Table of density of states near the Fermi level and defect formation energy for iridium vacancies in crystals that contain iridium

For 10 iridium vacancies in crystals that contain iridium I give here the density of states near the Fermi level and defect formation energy. The values come from my own calculations with PBE, run in GPAW.

```
crystal   crystal structure                                                                 defect  DOS within 0.4 eV of the Fermi level (states/eV per atom)  defect formation energy (eV)
ZnIr2Si2              P-3m1                                           Ir vacancy, cell of 29 atoms                                                      0.350                           1.6
LiAl2Ir             Heusler                                           Ir vacancy, cell of 31 atoms                                                      0.354                           3.1
Ir2RuWO8               Cmmm                                           Ir vacancy, cell of 23 atoms                                                      0.390                           0.5
IrTe2                  Pa-3                                           Ir vacancy, cell of 23 atoms                                                      0.518                          -0.7
KIr4O8                 I4/m                                           Ir vacancy, cell of 25 atoms                                                      0.563                           0.9
IrO2               P4_2/mnm                                           Ir vacancy, cell of 23 atoms                                                      0.570                           2.7
CuIr2S4              spinel                                           Ir vacancy, cell of 27 atoms                                                      0.582                           2.2
Ag2AuIr                Pmm2                                           Ir vacancy, cell of 31 atoms                                                      0.658                          -0.2
Mn2FeIr             Heusler                                           Ir vacancy, cell of 31 atoms                                                      1.020                           2.2
Co2Ir                  Immm  Ir vacancy, +4.5% biaxial strain in the (010) plane, cell of 23 atoms                                                      1.542                           2.2
```

I find the highest density of states near the Fermi level for the Ir vacancy in Co2Ir and the lowest for the Ir vacancy in ZnIr2Si2, at 1.542 states/eV per atom and 0.350 states/eV per atom respectively. Knowing the defect formation energy of a crystal in this table tells little about its density of states near the Fermi level. The defect energies are for neutral defects, with atoms exchanged with the pure elements.